Crystals that contain lead: maximum zone-centre phonon frequency without LO shift, minimum direct gap and density

The table below lists the maximum zone-centre phonon frequency without LO shift, minimum direct gap and density of 8 crystals that contain lead, as calculated with RPBE in SIESTA. It is generally the case that RPBE slightly overestimates volumes and therefore slightly underestimates densities.

| crystal | structure | max. phonon at Γ, no LO shift (cm⁻¹) | minimum direct gap (eV) | density (g/cm³) |
|---|---|---|---|---|
| Pb2SeS | R-3m | 181 | 0.7 | 7.299 |
| HfPbO3 | cubic perovskite | 528 | 2.5 | 9.808 |
| PbTiO3 | cubic perovskite | 454 | 1.7 | 7.878 |
| Mg2PbSe3 | P-3m1 | 295 | 1.4 | 5.426 |
| RbPb2PBr2 | P-6m2 | 197 | 0.4 | 5.378 |
| CdPbTeSe | R3m | 118 | 0.9 | 7.124 |
| CdPbTeSe | P3m1 | 152 | 1.3 | 5.312 |
| PbZrO3 | cubic perovskite | 507 | 2.5 | 7.691 |

In general, a higher maximum zone-centre phonon frequency without LO shift goes together with a larger minimum direct gap in this set, although the relation is not strict. RbPb2PBr2 and CdPbTeSe (R3m) illustrate that the relation is not strict: RbPb2PBr2 has the higher maximum zone-centre phonon frequency without LO shift of the two (197 cm⁻¹ against 118 cm⁻¹), yet the smaller minimum direct gap (0.4 eV against 0.9 eV). With 528 cm⁻¹, HfPbO3 shows the highest maximum zone-centre phonon frequency without LO shift of the set, while CdPbTeSe (R3m), with 118 cm⁻¹, shows the lowest. The 3 crystals that contain oxygen have a mean maximum zone-centre phonon frequency without LO shift of 496 cm⁻¹, against 189 cm⁻¹ for the remaining entries.